The following table presents the shear modulus, density and volume per atom of 14 crystals of four elements, as calculated with CHGNet 0.3.0 using the chgnet package.

| crystal | shear modulus (GPa) | density (g/cm³) | volume per atom (Å³) |
|---|---|---|---|
| K4ZrCO6 (Imm2) | 11.31 | 2.7 | 18.56 |
| K2NaInF6 (Fm-3m) | 16.11 | 3.3 | 16.62 |
| K4HfCO6 (Imm2) | 11.71 | 3.4 | 18.28 |
| K2NaRhF6 (Fm-3m) | 14.56 | 3.4 | 15.40 |
| CsRbSiF6 (F-43m) | 5.17 | 3.5 | 19.12 |
| CsRbGeF6 (F-43m) | 4.70 | 3.7 | 20.19 |
| Ca3TiCoO6 (R-3c) | 45.57 | 4.0 | 12.31 |
| SrCaAl2O6 (P4/mmm) | 49.91 | 4.2 | 10.90 |
| ZrTi2NbO8 (C2/m) | 58.68 | 4.8 | 11.78 |
| Ba4FeNiO8 (Pc) | 15.69 | 5.3 | 17.65 |
| Sr2VGaO6 (Fm-3m) | 62.67 | 5.5 | 11.84 |
| CoCuRh4O8 (F-43m) | 28.38 | 6.9 | 11.45 |
| TiTa2CrO8 (Imm2) | 51.98 | 7.1 | 11.51 |
| ZnCdW2O8 (P2) | 25.96 | 7.5 | 12.45 |

In general, the shear modulus tends to be lower where the volume per atom is larger. One deviation concerns Sr2VGaO6 and SrCaAl2O6. The volume per atom is larger for Sr2VGaO6, at 11.84 Å³ against 10.90 Å³, but the shear modulus of Sr2VGaO6, 62.67 GPa, is higher than that of SrCaAl2O6, 49.91 GPa. Another exception concerns ZrTi2NbO8, whose volume per atom of 11.78 Å³ is larger than the 11.45 Å³ of CoCuRh4O8, while its shear modulus of 58.68 GPa is nonetheless higher than the 28.38 GPa of CoCuRh4O8. CoCuRh4O8 and TiTa2CrO8 have nearly the same volume per atom, 11.45 Å³ and 11.51 Å³, yet their shear moduli differ clearly, at 28.38 GPa and 51.98 GPa. Calculations of this kind do not establish whether all of these crystals can be synthesized, and some of them exist only as theoretical structures.